Listed below are the distance to the site's neighbours, gap between filled and empty levels, substitution energy and change in volume per atom of 6 point defects in crystals that contain antimony, as calculated using PBE+D3(BJ) and the VASP 6.6.1 code.

| crystal | crystal structure | defect | mean distance to neighbours (Å) | gap between filled and empty levels (eV) | substitution energy (eV) | change in volume (%) |
|---|---|---|---|---|---|---|
| SbBr3 | C2/m | Cl-doped, cell of 32 atoms | 2.696 | 2.2 | -0.125 | -0.392 |
| Sb2Te2S | P1 | Bi-doped, cell of 30 atoms | 2.779 | 0.2 | -0.208 | 0.693 |
| Sb4SeS5 | Cm | Pb-doped, cell of 30 atoms | 2.928 | 0.0 | -0.145 | 0.037 |
| Bi2Sb2Te3Se3 | R3m | Sn-doped, cell of 30 atoms | 2.933 | 0.0 | 0.112 | -0.990 |
| Bi2Sb2Te5Se | Cm | As-doped, cell of 30 atoms | 2.983 | 0.1 | 0.608 | -1.482 |
| Sb2As2Te3Se3 | R3m | I-doped, cell of 30 atoms | 3.116 | 0.0 | 0.341 | 1.572 |

The data indicate an inverse tendency: where the distance to the site's neighbours is larger, the gap between filled and empty levels is mostly smaller. Not all crystals follow this pattern. The distance to the site's neighbours is larger for As-doped Bi2Sb2Te5Se (2.983 Å) than for Pb-doped Sb4SeS5 (2.928 Å), whereas the gap between filled and empty levels of As-doped Bi2Sb2Te5Se (0.1 eV) is larger than that of Pb-doped Sb4SeS5 (0.0 eV).

Each defect is taken to be neutral, and the energies refer to atoms added or removed by exchange with the pure elements.